Crystals that contain molybdenum: calculated density, transverse speed of sound, bulk modulus and shear modulus

This table holds the density, transverse speed of sound, bulk modulus and shear modulus that I calculated for 12 crystals that contain molybdenum. The calculations were done with PBEsol in the unnamed plane-wave code.

| crystal | structure | density (g/cm³) | transverse speed of sound (km/s) | bulk modulus (GPa) | shear modulus (GPa) |
|---|---|---|---|---|---|
| WMoC | I-4m2 | 13.316 | 3.8 | 318 | 192.0 |
| Mo3AsP2 | P-62c | 8.000 | 4.0 | 225 | 130.4 |
| TaNbMo2 | P4/mmm | 11.863 | 2.8 | 241 | 90.0 |
| NbMo2 | P4/mmm | 9.870 | 3.2 | 247 | 100.0 |
| TiNbRhMo | F-43m | 9.202 | 3.2 | 223 | 96.3 |
| NbVMo2 | F-43m | 9.173 | 3.0 | 237 | 82.9 |
| AlNiRuMo | P4mm | 8.985 | 3.5 | 229 | 109.8 |
| TaWMoAs3 | R3 | 11.687 | 3.1 | 201 | 113.0 |
| GaMoO4 | Cmmm | 6.100 | 4.3 | 229 | 112.0 |
| NbRuMoC | P-6m2 | 9.594 | 3.5 | 277 | 120.0 |
| Ti2RuMoN2 | Imm2 | 7.802 | 4.0 | 259 | 126.3 |
| MoSiC2 | P6_3mc | 5.353 | 4.4 | 224 | 101.9 |

I find the highest density for WMoC (13.316 g/cm³) and the lowest for MoSiC2 (5.353 g/cm³). As a rule, the transverse speed of sound is lower where the density is higher, though not in every case. This does not hold for WMoC and NbVMo2. Although WMoC has the higher density (13.316 g/cm³ against 9.173 g/cm³), its transverse speed of sound of 3.8 km/s is higher than that of NbVMo2, 3.0 km/s.